A table of work function and density of states near the Fermi level for films with (100) faces

The table below lists the work function and density of states near the Fermi level of 11 films with (100) faces, calculated with LDA in GPAW. The crystal structures were relaxed beforehand with another method, PBEsol.

```
crystal	crystal structure	film	work function (eV)	DOS within 0.2 eV of the Fermi level (states/eV per atom)
CoRuSi2(100)	P2_1	9.1 Å	4.675	0.49
Nb3B2(100)	P4/mbm	12.3 Å	4.166	0.52
LaIr2Si2(100)	P4/nmm	8.4 Å	4.271	0.53
Ni3Si2Ge(100)	–	8 Å, Ge at the surface	4.939	0.56
RuO2(100)	–	9 Å, O at the surface	5.957	0.56
CoNiB2(100)	P2_1/m	11.1 Å	5.408	0.59
NbS2(100)	rutile	15.0 Å	5.723	0.62
Ti2SiGe(100)	C2/m	6.5 Å	3.894	0.68
CoGe(100)	C2/m	11.4 Å	4.466	0.72
TiSi2(100)	Cmcm	5.3 Å	4.579	0.87
RhO2(100)	rutile	4.5 Å	6.647	1.06
```

In this table, density of states near the Fermi level and work function show no clear relation. RhO2(100) has the highest density of states near the Fermi level, 1.06 states/eV per atom, and CoRuSi2(100) the lowest, 0.49 states/eV per atom.